**Table of lattice parameter c and maximum zone-centre phonon frequency without LO shift for crystals with the rutile structure**

This table holds lattice parameter c and maximum zone-centre phonon frequency without LO shift for 18 crystals with the rutile structure. The values come from PBEsol calculations run in the unnamed code.

| crystal | c (Å) | max. phonon at Γ, no LO shift (cm⁻¹) |
|---|---|---|
| MgBr2 | 3.92 | 278 |
| IrSe2 | 3.90 | 285 |
| RhSe2 | 3.88 | 260 |
| ThO2 | 3.72 | 659 |
| MgCl2 | 3.71 | 314 |
| IrS2 | 3.69 | 487 |
| RhS2 | 3.67 | 440 |
| RuS2 | 3.63 | 483 |
| CaF2 | 3.54 | 427 |
| VSe2 | 3.29 | 326 |
| SnO2 | 3.21 | 733 |
| HfO2 | 3.21 | 787 |
| IrO2 | 3.15 | 750 |
| VS2 | 3.13 | 432 |
| MgH2 | 3.01 | 1473 |
| GeO2 | 2.88 | 817 |
| VO2 | 2.80 | 697 |
| SiO2 | 2.68 | 925 |

MgH2 tops the table in maximum zone-centre phonon frequency without LO shift with 1473 cm⁻¹, while RhSe2 comes last with 260 cm⁻¹. The lattice parameter c and the maximum zone-centre phonon frequency without LO shift tend to move in opposite directions: a larger lattice parameter c usually comes with a lower maximum zone-centre phonon frequency without LO shift. An exception appears with ThO2 (lattice parameter c 3.72 Å, maximum zone-centre phonon frequency without LO shift 659 cm⁻¹) and VSe2 (lattice parameter c 3.29 Å, maximum zone-centre phonon frequency without LO shift 326 cm⁻¹): the crystal with the larger lattice parameter c, ThO2, has the higher maximum zone-centre phonon frequency without LO shift. Another case that does not fit is IrS2 compared with CaF2. With 3.69 Å, IrS2 has a larger lattice parameter c than CaF2 with 3.54 Å, and still the maximum zone-centre phonon frequency without LO shift of IrS2 (487 cm⁻¹) is higher than that of CaF2 (427 cm⁻¹). The maximum zone-centre phonon frequency without LO shift drops steadily along SiO2 925 cm⁻¹, GeO2 817 cm⁻¹, SnO2 733 cm⁻¹, where a single element is replaced by the next one down its group. A mean maximum zone-centre phonon frequency without LO shift of 290 cm⁻¹ holds for the 3 crystals that contain selenium, compared with 647 cm⁻¹ for the others.